Calculations with SevenNet-l3i5+D3(BJ) in SevenNet 0.13.0 provided the density and volume per atom of 7 crystals of three elements, which are summarized in the table below. The mean atomic mass requires no calculation of the crystal. It is obtained from the formula alone.

| crystal | density (g/cm³) | volume per atom (Å³) | mean atomic mass (u) |
|---|---|---|---|
| CdSnAs2 (I-42d) | 5.585 | 28.3 | 95 |
| InCuBr4 (C2/m) | 5.144 | 26.8 | 83 |
| La2H2C (I-4m2) | 3.691 | 26.3 | 58 |
| Sn3PbO4 (I4mm) | 7.138 | 18.2 | 78 |
| MgSnO2 (P4mm) | 4.368 | 16.6 | 44 |
| HfTiO4 (P2_1/c) | 6.986 | 11.5 | 48 |
| Mg3H4O5 (P-3m1) | 2.631 | 8.3 | 13 |

When the crystals are compared pairwise, the one with the higher mean atomic mass mostly has the larger volume per atom too. Against this trend, Sn3PbO4 has a higher mean atomic mass than La2H2C (78 u versus 58 u), and still the volume per atom of Sn3PbO4 is smaller: 18.2 Å³ against 26.3 Å³.